Listed here are 14 sulfur-doped crystals that contain nitrogen together with their distance to the site's neighbours and maximum gap near the Fermi level. The values were computed with PBE in the unnamed code.

```
crystal     crystal structure                     defect  mean distance to neighbours (Å)  max. gap near the Fermi level (eV)
Si5GeN8                    Pm  S-doped, cell of 28 atoms                             2.18                                2.15
MgZnSi2N4                P2_1  S-doped, cell of 32 atoms                             2.22                                2.91
Si3Ge3N8                   Cc  S-doped, cell of 28 atoms                             2.22                                1.94
Si2GeN4                  Imma  S-doped, cell of 28 atoms                             2.23                                1.04
Al2InN3                Cmc2_1  S-doped, cell of 36 atoms                             2.27                                1.97
Al2Ga3InN6                 Cm  S-doped, cell of 36 atoms                             2.28                                1.44
Ge3N4                   Fd-3m  S-doped, cell of 28 atoms                             2.34                                0.53
ScAlGa4N6                  Cm  S-doped, cell of 36 atoms                             2.35                                1.90
Sc3GaN4                  R-3m  S-doped, cell of 32 atoms                             2.40                                0.51
Sc5In2N7                 C2/m  S-doped, cell of 28 atoms                             2.46                                0.86
YSc3InN5                  R3m  S-doped, cell of 40 atoms                             2.46                                0.50
Sc5InN6                  P2/m  S-doped, cell of 24 atoms                             2.47                                0.60
YSc4InN6                   C2  S-doped, cell of 36 atoms                             2.51                                0.82
Sc4In3N7                 C2/m  S-doped, cell of 28 atoms                             2.52                                1.33
```

The maximum gap near the Fermi level ranges from 0.50 eV for S-doped YSc3InN5 to 2.91 eV for S-doped MgZnSi2N4. The data indicate that a smaller maximum gap near the Fermi level is usually found alongside a larger distance to the site's neighbours. Against the tendency, S-doped Sc4In3N7 shows a larger distance to the site's neighbours than S-doped Ge3N4 (2.52 Å against 2.34 Å) together with a larger maximum gap near the Fermi level (1.33 eV against 0.53 eV). A nearly equal distance to the site's neighbours (2.34 Å for S-doped Ge3N4, 2.35 Å for S-doped ScAlGa4N6) does not bring an equal maximum gap near the Fermi level here: the values are 0.53 eV and 1.90 eV. A mean maximum gap near the Fermi level of 2.01 eV is found for the 4 crystals that contain silicon, and one of 1.05 eV for the others.